### Table of maximum zone-centre phonon frequency without LO shift, minimum optical phonon frequency, formation energy and lattice parameter a for a set of crystals of space group Pmmm that contain sulfur

Calculations with SevenNet-0 in SevenNet have now been completed for 14 crystals of space group Pmmm that contain sulfur, and the table presents the resulting maximum zone-centre phonon frequency without LO shift, minimum optical phonon frequency, formation energy and lattice parameter a.

```
crystal     max. phonon at Γ, no LO shift (cm⁻¹)  min. optical phonon at Γ (cm⁻¹)  formation energy (eV/atom)   a (Å)
Sn4TeSeS2                                    199                          -131.35                       -0.34  4.2677
Hg3Pb3Te5S                                   108                          -122.39                       -0.18  4.4557
Pb4TeSeS2                                    185                           -71.60                       -0.48  4.3849
Ge3Pb3Te5S                                   125                          -149.50                       -0.19  4.3950
NiPt3S4                                      412                            44.15                       -0.41  3.4259
Cd4TeSeS2                                    219                           -77.03                       -0.41  4.0430
SrCuSO                                       382                           -98.41                       -1.21  3.8270
CdPb3S4                                      252                           -57.24                       -0.52  4.1174
Cd3Pb3Te5S                                   116                          -112.53                       -0.34  4.4255
Hg4TeSeS2                                    154                          -162.79                        0.02  4.0880
CuPbSO                                       371                          -160.11                       -0.32  3.9172
HfSi2SnS8                                    437                          -250.98                       -0.48  3.5428
Ge4TeSeS2                                    180                          -174.03                       -0.10  4.0188
MgZnCd2S4                                    291                           -92.22                       -0.70  3.7881
```

The largest lattice parameter a in the table belongs to Hg3Pb3Te5S (4.4557 Å), the smallest to NiPt3S4 (3.4259 Å). Crystals with a higher maximum zone-centre phonon frequency without LO shift tend to have a smaller lattice parameter a, although the relation is not strict. The comparison of CdPb3S4 with Ge4TeSeS2 runs against this tendency. Although the maximum zone-centre phonon frequency without LO shift of CdPb3S4 is higher, at 252 cm⁻¹ compared with 180 cm⁻¹, its lattice parameter a of 4.1174 Å is larger than the 4.0188 Å of Ge4TeSeS2. For the series Ge4TeSeS2 4.0188 Å, Sn4TeSeS2 4.2677 Å, Pb4TeSeS2 4.3849 Å, which changes one element down a group, the lattice parameter a grows at each step without interruption. In the phonon table, negative frequencies denote imaginary modes, which indicate that the structure is not stable in this form.